Calculations with PBEsol, carried out in the unnamed code, provide the outward shift of the neighbours and density of states near the Fermi level of the 9 nickel vacancies listed in the table below.

```
crystal,crystal structure,defect,mean outward shift of neighbours (Å),DOS within 0.4 eV of the Fermi level (states/eV per atom)
AlNi7,Fm-3m,"Ni vacancy (next to 12 Ni), cell of 31 atoms",-0.02,1.262
Mn2Ni5Pt,P4/mmm,"Ni vacancy (next to 4 Mn and 8 Ni), cell of 31 atoms",-0.02,1.029
In2Ni6BiSb,Pmm2,"Ni vacancy (next to 2 Bi, 3 In, 5 Ni and 1 Sb), cell of 29 atoms",0.01,0.613
Ni3S4,Fd-3m,"Ni vacancy (6-fold site), cell of 27 atoms",-0.04,0.586
Co3NiSi4,R3,"Ni vacancy, cell of 31 atoms",-0.04,0.347
NiB,Cmcm,"Ni vacancy, cell of 23 atoms",-0.01,0.320
NiSi,Pmmn,"Ni vacancy, cell of 31 atoms",-0.04,0.304
Ni2Si3,P6_3/mmc,"Ni vacancy, cell of 39 atoms",-0.06,0.289
CoNi3Si8,Cmmm,"Ni vacancy (site 2 of 2), cell of 23 atoms",-0.07,0.269
```

Of the crystals in the table, the Ni vacancy in In2Ni6BiSb has the largest outward shift of the neighbours (0.01 Å) and the Ni vacancy in CoNi3Si8 the smallest (-0.07 Å). On the whole, the density of states near the Fermi level is higher where the outward shift of the neighbours is larger. Compared with the Ni vacancy in AlNi7, the Ni vacancy in In2Ni6BiSb has the larger outward shift of the neighbours (0.01 Å against -0.02 Å) and nevertheless the lower density of states near the Fermi level (0.613 states/eV per atom against 1.262 states/eV per atom), contrary to the tendency. Among the 4 crystals that contain silicon, the outward shift of the neighbours averages -0.05 Å, whereas the remaining crystals average -0.02 Å.